The table below lists the shear modulus, Poisson's ratio, mean nearest-neighbour distance and bulk modulus of 9 crystals of two elements, calculated with PW91 in VASP 6.6.1.

| crystal | structure | shear modulus (GPa) | Poisson's ratio | mean nearest-neighbour distance (Å) | bulk modulus (GPa) |
|---|---|---|---|---|---|
| NbN | rock salt | 123 | 0.32 | 2.229 | 309 |
| AlN | rock salt | 216 | 0.17 | 2.034 | 253 |
| ZrN | rock salt | 151 | 0.25 | 2.299 | 251 |
| SiC | zinc blende | 188 | 0.16 | 1.897 | 212 |
| FeNi3 | Cu3Au type | 94 | 0.29 | 2.505 | 196 |
| GaAs | wurtzite | 40 | 0.23 | 2.484 | 61 |
| GeTe | R3m | 24 | 0.21 | 2.859 | 33 |
| NaBi | P4/mmm | 15 | 0.28 | 3.447 | 30 |
| Li3Zn | Fm-3m | 9 | 0.33 | 2.776 | 24 |

On the whole, the shear modulus tended to be lower where the mean nearest-neighbour distance was larger. The trend did not hold for AlN and SiC: AlN had the larger mean nearest-neighbour distance (2.034 Å, against 1.897 Å for SiC), but its shear modulus, 216 GPa, was higher than that of SiC, 188 GPa.